### Films that contain hafnium: mean nearest-neighbour distance and surface energy

We start from a table of 11 films that contain hafnium. For each one it gives the mean nearest-neighbour distance and surface energy, as calculated with MACE-MPA-0 in MACE 0.3.16.

```json
[
  {"crystal": "Hf2Ti2NbC5(010)", "crystal structure": "Imm2", "film": "4.5 Å", "mean nearest-neighbour distance (Å)": 2.1294, "surface energy (J/m²)": 1.99},
  {"crystal": "HfCo2Si2(100)", "crystal structure": "I4/mmm", "film": "7.5 Å", "mean nearest-neighbour distance (Å)": 2.3360, "surface energy (J/m²)": 2.41},
  {"crystal": "HfO2(010)", "crystal structure": "Pca2_1", "film": "5.0 Å", "mean nearest-neighbour distance (Å)": 2.0152, "surface energy (J/m²)": 1.44},
  {"crystal": "ZrHf3O8(010)", "crystal structure": "Cmmm", "film": "6.9 Å", "mean nearest-neighbour distance (Å)": 2.0043, "surface energy (J/m²)": 0.68},
  {"crystal": "ZrHf4N5(010)", "crystal structure": "Immm", "film": "9.1 Å", "mean nearest-neighbour distance (Å)": 2.1963, "surface energy (J/m²)": 1.37},
  {"crystal": "ZrHf(11-20)", "crystal structure": "WC type", "film": "8.0 Å", "mean nearest-neighbour distance (Å)": 3.0403, "surface energy (J/m²)": 1.77},
  {"crystal": "Hf2N2O(100)", "crystal structure": "C2/m", "film": "11.1 Å", "mean nearest-neighbour distance (Å)": 2.0901, "surface energy (J/m²)": 1.54},
  {"crystal": "Hf2InC(10-10)", "crystal structure": "P6_3/mmc", "film": "5.8 Å", "mean nearest-neighbour distance (Å)": 2.4154, "surface energy (J/m²)": 2.04},
  {"crystal": "ZrHfSi2(010)", "crystal structure": "Pmc2_1", "film": "5.3 Å", "mean nearest-neighbour distance (Å)": 2.5424, "surface energy (J/m²)": 2.22},
  {"crystal": "Hf3Ge2(100)", "crystal structure": "P4/mbm", "film": "7.1 Å", "mean nearest-neighbour distance (Å)": 2.7102, "surface energy (J/m²)": 2.00},
  {"crystal": "HfTiNbN3(010)", "crystal structure": "Imm2", "film": "8.7 Å", "mean nearest-neighbour distance (Å)": 2.1279, "surface energy (J/m²)": 1.22}
]
```

Looking down the surface energy column, the largest value belongs to HfCo2Si2(100) (2.41 J/m²) and the smallest to ZrHf3O8(010) (0.68 J/m²). On the whole, a larger mean nearest-neighbour distance goes with a higher surface energy in this table.

A case that runs against it is ZrHf(11-20), whose mean nearest-neighbour distance of 3.0403 Å exceeds the 2.3360 Å of HfCo2Si2(100), while its surface energy of 1.77 J/m² is lower than the value for HfCo2Si2(100), 2.41 J/m². If we separate the 3 crystals that contain oxygen from the rest, the mean surface energy is 1.22 J/m² for the first group and 1.88 J/m² for the second.